**Table of formation energy and band gap for crystals that contain germanium**

The following table collects the calculated formation energy and band gap of 18 crystals that contain germanium. The calculations were carried out in ABINIT at the PBE level.

```
crystal      structure  formation energy (eV/atom)  band gap (eV)
Ti4Si3Ge          C2/m                       −0.51          0.000
Sc2GeTe4          R-3m                       −0.29          0.000
Ge4SnSe5        I4/mmm                       −0.25          0.000
Hf2Ti2Si3Ge         Pm                       −0.73          0.000
GeSnTe2         P4/mmm                       −0.15          0.000
SiGe2Sn          P-4m2                        0.08          0.000
SiGe2Pb          P-4m2                        0.22          0.000
Ge3Pb             P3m1                        0.21          0.000
Si3GePb2N8          Pm                       −0.03          0.614
Si3GeSnPbN8         Pm                       −0.18          1.083
CsGeBr3            R3m                       −1.23          1.365
GeSiC2            P3m1                        0.06          2.072
Zr3Ge3N8            R3                       −0.60          2.094
GeSnO4              P2                       −1.43          2.206
Ge4SN4O             Cm                       −0.32          2.250
RbKAl2Ge2O8         P3                       −2.24          3.799
Mg2HfGeO6           R3                       −2.56          4.020
TiGe2O6             C2                       −2.07          4.092
```

Of all crystals listed, SiGe2Pb has the highest formation energy (0.22 eV/atom) and Mg2HfGeO6 the lowest (−2.56 eV/atom). A larger band gap goes, as a rule, with a lower formation energy. Of GeSiC2 and Hf2Ti2Si3Ge, it is GeSiC2 that has the larger band gap (2.072 eV, against 0.000 eV for Hf2Ti2Si3Ge). Its formation energy, however, is higher: 0.06 eV/atom against −0.73 eV/atom.